Computed maximum shift of a host atom and outward shift of the neighbours for hafnium vacancies

Calculated with MACE-MPA-0 in MACE, the maximum shift of a host atom and outward shift of the neighbours of 10 hafnium vacancies are collected in the table below.

```
crystal     crystal structure                                      defect  max. shift of a host atom (Å)  mean outward shift of neighbours (Å)
Hf2NbVO8                 Cmm2  Hf vacancy (site 2 of 2), cell of 23 atoms                           0.38                                 0.187
HfSnO4                   Cmmm                Hf vacancy, cell of 23 atoms                           0.16                                 0.151
HfCoNiSi2               I-4m2                Hf vacancy, cell of 24 atoms                           0.05                                 0.000
Hf2TiVO8                   Cm  Hf vacancy (site 1 of 2), cell of 35 atoms                           0.41                                 0.186
HfN                 rock salt                Hf vacancy, cell of 31 atoms                           0.06                                 0.042
Zr3Hf2TiN6               P3m1  Hf vacancy (site 2 of 2), cell of 47 atoms                           0.10                                 0.098
Hf2CuSb3                P-4m2                Hf vacancy, cell of 23 atoms                           0.13                                -0.019
ZrHfN2                  P-3m1  Hf vacancy (site 2 of 2), cell of 35 atoms                           0.11                                 0.099
HfO2                   P2_1/c                Hf vacancy, cell of 23 atoms                           0.27                                 0.192
ZrHfO4                 I4_1/a                Hf vacancy, cell of 23 atoms                           0.29                                 0.240
```

Of all entries, the Hf vacancy in Hf2TiVO8 shows the largest maximum shift of a host atom and the Hf vacancy in HfCoNiSi2 the smallest, with 0.41 Å and 0.05 Å respectively. Crystals with a larger outward shift of the neighbours mostly have a larger maximum shift of a host atom as well.

An exception is the Hf vacancy in HfN against the Hf vacancy in Hf2CuSb3: the Hf vacancy in HfN has the larger outward shift of the neighbours of the two (0.042 Å against -0.019 Å), yet its maximum shift of a host atom of 0.06 Å is smaller than that of the Hf vacancy in Hf2CuSb3 (0.13 Å). Averaged over the 5 crystals that contain oxygen, the maximum shift of a host atom comes to 0.30 Å. For the others the mean is 0.09 Å.